**Crystals of space group P2_1: calculated band gap on the k-point mesh and net spin moment per atom**

The band gap on the k-point mesh and net spin moment per atom shown here for 9 crystals of space group P2_1 were not measured but calculated, with r2SCAN as implemented in VASP. Before these calculations, the structures were relaxed with PBE+U. A gap below 0.1 eV counts as zero. Values of the mean atomic mass were taken from the chemical formula and did not come from the calculations.

| crystal | mean atomic mass (u) | gap on the k-point mesh (eV) | net moment per atom (μB) |
|---|---|---|---|
| NaMnOF3 | 25.2 | 1.09 | 0.50 |
| SrV2MnO7 | 32.4 | 0.28 | 0.46 |
| Ca2MnGaF9 | 28.9 | 3.36 | 0.39 |
| MnAgP2O7 | 30.6 | 0.82 | 0.36 |
| CsRbCr2F10 | 36.6 | 0.70 | 0.29 |
| NaCrAs2O7 | 30.6 | 2.29 | 0.27 |
| NbCrBi3O9 | 65.4 | 0.41 | 0.14 |
| Ba2Ga3CoO8 | 47.9 | 0.78 | 0.00 |
| Mn2WSO7 | 39.8 | 3.05 | 0.00 |

- Among the crystals in the table, 3 contain fluorine. Their mean net spin moment per atom was 0.39 μB, while that of the others was 0.21 μB.
- In most cases, a higher mean atomic mass was accompanied by a smaller net spin moment per atom.
- A comparison of SrV2MnO7 and MnAgP2O7 gave a contrary result: SrV2MnO7 had a higher mean atomic mass (32.4 u, against 30.6 u for MnAgP2O7), but its net spin moment per atom was larger (0.46 μB, against 0.36 μB).